The table below lists the ionisation energy and minimum direct gap of 15 films that contain sulfur, all calculated with LDA in VASP. We took the crystal structures as relaxed beforehand with r2SCAN.

\begin{tabular}{lrrrr}
\hline
crystal & crystal structure & film & ionisation energy (eV) & minimum direct gap (eV) \\
\hline
Mg4Se3S(11-20) & P-6m2 & 6.7 Å & 5.724 & 2.153 \\
InAgS2(010) & Pna2\_1 & 4.1 Å & 6.194 & 2.134 \\
Ag2S3(100) & Fdd2 & 15.0 Å & 5.518 & 0.908 \\
Zn2TeS(11-20) & R3m & 4.0 Å & 5.959 & 2.550 \\
SnSeS(110) & Imma & 10.6 Å & 6.015 & 0.487 \\
SrS(001) & rock salt & 17.9 Å & 4.784 & 2.278 \\
Hg2TeS(11-20) & R3m & 4.4 Å & 5.510 & 1.206 \\
ZnPbSeS(10-10) & P6\_3mc & 10.2 Å & 5.467 & 1.267 \\
ZnS(110) & zinc blende & 15.4 Å & 6.228 & 2.142 \\
Zn4TeSe2S(100) & I-42m & 14.2 Å & 4.970 & 0.805 \\
Pb2TeS(11-20) & R-3m & 8.7 Å & 4.884 & 1.187 \\
KBiS2(11-20) & R-3m & 12.3 Å & 4.660 & 1.801 \\
HgGeS(11-20) & P3m1 & 5.3 Å & 5.580 & 1.119 \\
ZrS2(100) & Pca2\_1 & 6.4 Å & 4.660 & 1.242 \\
ReMoTe2S2(110) & Imm2 & 10.0 Å & 4.833 & 0.316 \\
\hline
\end{tabular}

The ionisation energy does not follow the minimum direct gap in any obvious direction for this set.